In the table, 10 films with (11-20) faces are given with their electron affinity and band gap, which were obtained from rSCAN calculations in VASP 6.6.1. All structures had been relaxed beforehand, with PBE.

| crystal | crystal structure | film | electron affinity (eV) | band gap (eV) |
|---|---|---|---|---|
| BeSe(11-20) | wurtzite | 7.3 Å | 2.9 | 3.69 |
| Mg5Se2S3(11-20) | R3m | 6.2 Å | 3.0 | 3.36 |
| MgZnO2(11-20) | R-3m | 9.1 Å | 3.6 | 1.54 |
| GaAlN2(11-20) | R3m | 4.7 Å | 4.0 | 1.64 |
| Ge2SnTe2Se(11-20) | P3m1 | 8.5 Å | 4.1 | 0.87 |
| In2BiSb(11-20) | – | 7 Å, Bi at the surface | 4.2 | 0.37 |
| AlGaPN(11-20) | P3m1 | 7.1 Å | 4.3 | 1.35 |
| SiPbC2(11-20) | P3m1 | 5.1 Å | 4.4 | 0.42 |
| In6BiSb3As2(11-20) | – | 7 Å, As at the surface | 4.4 | 0.53 |
| ZnGeN2(11-20) | R3m | 9.7 Å | 5.2 | 0.41 |

The electron affinity of ZnGeN2(11-20), 5.2 eV, is the largest value in the table. At the other end, 2.9 eV is obtained for BeSe(11-20). When the crystals are compared by electron affinity, those with the larger values are mostly found to have a smaller band gap. This does not hold for every pair. In6BiSb3As2(11-20) has a larger electron affinity than In2BiSb(11-20) (4.4 eV against 4.2 eV), but a larger band gap (0.53 eV against 0.37 eV). The 3 crystals that contain selenium have a mean electron affinity of 3.3 eV, the others one of 4.3 eV.